Calculated density and mean nearest-neighbour distance of crystals that contain hafnium

Each row of the table corresponds to one of 17 crystals that contain hafnium and gives its density and mean nearest-neighbour distance. The values were calculated with MACE-MPA-0 using MACE.

| crystal | structure | density (g/cm³) | mean nearest-neighbour distance (Å) |
|---|---|---|---|
| ZrHfS4 | I-4m2 | 4.6 | 2.53 |
| Zr2HfTiO8 | P2 | 5.3 | 2.03 |
| ZrHfTi2O8 | Pmmm | 5.7 | 2.02 |
| CaLa2HfZn4 | R-3m | 6.6 | 3.02 |
| Hf3Ge4Sn | P-43m | 6.8 | 2.65 |
| HfGe3O8 | Pmmm | 6.9 | 1.93 |
| HfGeSn2O8 | P2/m | 7.2 | 2.01 |
| HfMoTe2Se2 | P2/m | 7.3 | 2.67 |
| LiHf2SbO6 | I-42m | 7.4 | 2.16 |
| La2HfTe2N2 | P-6m2 | 7.5 | 2.58 |
| La2HfPbO6 | R-3 | 7.6 | 2.20 |
| Hf2VWO8 | C2/m | 8.1 | 2.04 |
| HfV3N4 | Cmmm | 8.5 | 2.08 |
| HfC | R3m | 10.0 | 2.15 |
| Hf2TiCrN4 | P2/m | 10.2 | 2.16 |
| Hf2VN3 | P2/m | 11.4 | 2.19 |
| Hf5NbC2N4 | P-3m1 | 12.6 | 2.26 |

The mean nearest-neighbour distance is largest for CaLa2HfZn4, with 3.02 Å, and smallest for HfGe3O8, with 1.93 Å. There is no evident connection between the mean nearest-neighbour distance and the density of the crystals listed here. Although the mean nearest-neighbour distance of LiHf2SbO6 is close to that of Hf2VN3, at 2.16 Å compared with 2.19 Å, the two crystals have clearly different densities, 7.4 g/cm³ for LiHf2SbO6 and 11.4 g/cm³ for Hf2VN3.